**A table of minimum direct gaps for crystals that contain titanium**

The table below collects the minimum direct gaps for 12 crystals that contain titanium, computed with PBEsol in VASP 6.6.1. Before any of these calculations, the crystal structures had been relaxed with PBE, which is another method. Mean atomic mass is different: there is no calculation behind it, just the chemical formula.

```
crystal                mean atomic mass (u)  minimum direct gap (eV)
TiO2 (P3_121)                         26.62                     3.37
TiO2 (I4_1/amd)                       26.62                     2.36
KScTi2O6 (P4/mmm)                     27.58                     1.76
TiSi2SnO8 (Cmmm)                      29.23                     1.73
TiGe2N4 (R3m)                         35.59                     1.33
BaTiF6 (R-3)                          37.40                     4.82
ZrHfTi2O8 (Pmmm)                      41.12                     1.85
Ba2SrTi3O9 (P4/mmm)                   43.32                     1.93
TiNiSi (half-Heusler)                 44.88                     1.25
LaTiNO2 (Pmma)                        46.56                     0.78
Ba2TiSnO6 (Pmm2)                      53.72                     2.21
HfTiPb2O6 (I4/m)                      73.68                     2.32
```

Knowing the mean atomic mass of one of these crystals wouldn't let us guess its minimum direct gap with any confidence.